# Single layers and their ionisation energy and electron affinity

The table below lists ionisation energy and electron affinity for 9 single layers, all calculated at the RPBE level with PySCF. Before these calculations, all structures were relaxed with PBE.

```
crystal      ionisation energy (eV)  electron affinity (eV)
CrGeTe3                        4.46                     4.0
Hf4PtTeSeS8                    5.18                     4.9
NbReS4                         5.64                     4.4
HfSe2                          5.72                     4.9
Hf4PtSe2S8                     6.03                     4.9
TiSnS4                         6.37                     6.3
ZrSnS4                         6.60                     6.3
HfS2                           6.62                     5.1
HfSnS4                         6.70                     6.3
```

For ionisation energy, the range runs from 4.46 eV for CrGeTe3 up to 6.70 eV for HfSnS4. In general, the ionisation energy is higher where the electron affinity is larger, with some exceptions. For TiSnS4 and HfS2, things go the other way: TiSnS4 leads in electron affinity with 6.3 eV against 5.1 eV, but its ionisation energy is lower, at 6.37 eV compared with 6.62 eV. For the rest of the table the mean ionisation energy is 5.61 eV, whereas the 3 crystals that contain tin average 6.56 eV.